This table gives the maximum atomic spin moment and mean nearest-neighbour distance of 13 crystals of four elements. The values come from PBEsol calculations run in the unnamed code. The mean atomic mass follows directly from the formula of each crystal.

```
crystal      structure  mean atomic mass (u)  max. spin moment of an atom (μB)  mean nearest-neighbour distance (Å)
Ta2MnCrW2         C2/m                   139                             0.529                               2.6318
Mn3FeNi3Pt       P-4m2                    74                             3.051                               2.5128
MnCoOsSi         F-43m                    83                             2.749                               2.4916
CeYCu2Se4         C2/m                    84                             0.867                               2.4884
ZrHfCo4Ni4        Cmmm                    74                             1.496                               2.3822
La2Mn2Se2O3     I4/mmm                    66                             3.587                               2.3320
Sr2CoTeO6         I4/m                    46                             2.411                               2.0841
MgCd2CoO4         P3m1                    47                             2.353                               2.0219
LaYMn2O6         P-3m1                    43                             3.060                               1.9895
LaAl2RuO6          R32                    39                             2.946                               1.9696
LaTiAl2O6       P4/nbm                    34                             0.757                               1.9448
HfV2WO8           Cmm2                    49                             1.311                               1.9371
TiNbGe2O8         C222                    35                             0.236                               1.9142
```

The mean nearest-neighbour distance varies without a clear pattern when the crystals are compared by maximum atomic spin moment. The maximum atomic spin moment is almost equal for Mn3FeNi3Pt (3.051 μB) and LaYMn2O6 (3.060 μB). The mean nearest-neighbour distance is 2.5128 Å for Mn3FeNi3Pt and 1.9895 Å for LaYMn2O6.